# Crystals that contain sulfur: maximum atomic spin moments

For 15 crystals that contain sulfur, the maximum atomic spin moments were computed at the PBEsol level with Quantum ESPRESSO 7.5. The table gives the results. No calculation was needed for the mean atomic mass, which follows from the formula.

\begin{tabular}{lrr}
\hline
crystal & max. spin moment of an atom (μB) & mean atomic mass (u) \\
\hline
Fe4Se3S3 (R32) & 0.69 & 55.6 \\
Cr4FeNiS8 (F-43m) & 2.37 & 41.4 \\
CoSO4 (Cmcm) & 2.48 & 25.8 \\
MnS (R-3m) & 3.97 & 43.5 \\
La2VCoS6 (P4/mmm) & 1.02 & 58.0 \\
Cr2NiS4 (spinel) & 2.30 & 41.6 \\
Mn4TeSeS2 (P-6m2) & 3.52 & 61.3 \\
Ti2NbVS8 (Pmmm) & 0.29 & 41.3 \\
Li2FeS3 (C2/m) & 1.64 & 27.7 \\
SrRuS3 (Imma) & 0.81 & 57.0 \\
CoNi2Sn2S2 (C2/m) & 0.60 & 68.3 \\
CrWS6 (P4/nmm) & 0.30 & 53.5 \\
NbCr2AlS6 (R3) & 2.37 & 41.6 \\
NiSO4 (Cmcm) & 1.60 & 25.8 \\
BaCoSO (Cmcm) & 2.14 & 61.1 \\
\hline
\end{tabular}

MnS reaches the largest maximum atomic spin moment in the table (3.97 μB), while Ti2NbVS8 has the smallest (0.29 μB). Across the table, the mean atomic mass and the maximum atomic spin moment vary without a clear connection. For Cr4FeNiS8 the mean atomic mass is 41.4 u and the maximum atomic spin moment 2.37 μB. For Ti2NbVS8 the values are 41.3 u and 0.29 μB, close in the first and clearly different in the second.